For 10 lead-doped crystals, the change in volume per atom, distance to the site's neighbours and substitution energy were calculated with SevenNet-0 using SevenNet, and the results are collected below.

| crystal | crystal structure | defect | change in volume (%) | mean distance to neighbours (Å) | substitution energy (eV) |
|---|---|---|---|---|---|
| YGaN2 | P-4m2 | Pb-doped, cell of 32 atoms | -0.43 | 2.283 | 4.11 |
| Tl | hcp | Pb-doped, −1% biaxial strain in the (0001) plane, cell of 36 atoms | 0.21 | 3.502 | -0.10 |
| W | bcc | Pb-doped, cell of 54 atoms | 0.66 | 2.837 | 2.59 |
| ScInN2 | R-3m | Pb-doped, −2% biaxial strain in the (0001) plane, cell of 28 atoms | 1.17 | 2.434 | 2.12 |
| Nb3Ga | Pm-3n | Pb-doped, cell of 32 atoms | 1.33 | 2.987 | 1.07 |
| Al2Ga3N5 | I-4m2 | Pb-doped, cell of 50 atoms | 2.01 | 2.200 | 3.77 |
| Cu3Ag3N2 | P-4m2 | Pb-doped, cell of 32 atoms | 2.35 | 2.605 | 0.25 |
| Al2O3 | R-3c | Pb-doped, cell of 40 atoms | 4.12 | 2.205 | 7.80 |
| SrLaGaO4 | I4mm | Pb-doped, cell of 35 atoms | 5.80 | 2.229 | 3.99 |
| AlBO3 | R-3c | Pb-doped, cell of 40 atoms | 7.61 | 2.286 | 6.46 |

A larger distance to the site's neighbours mostly goes with a lower substitution energy, though not in every case. The trend does not hold for Pb-doped AlBO3 and Pb-doped Al2Ga3N5, among others: Pb-doped AlBO3 has the larger distance to the site's neighbours of the two (2.286 Å against 2.200 Å) but a higher substitution energy (6.46 eV against 3.77 eV). Pb-doped Al2Ga3N5 and Pb-doped Al2O3 have nearly the same distance to the site's neighbours, 2.200 Å and 2.205 Å, but their substitution energy differs clearly, 3.77 eV against 7.80 eV. The largest distance to the site's neighbours in the table belongs to Pb-doped Tl (3.502 Å), the smallest distance to the site's neighbours to Pb-doped Al2Ga3N5 (2.200 Å). For the 3 crystals that contain aluminium, the mean distance to the site's neighbours comes to 2.230 Å. The other crystals average 2.697 Å. Each defect is neutral, and its energy assumes that atoms are exchanged with the pure elements.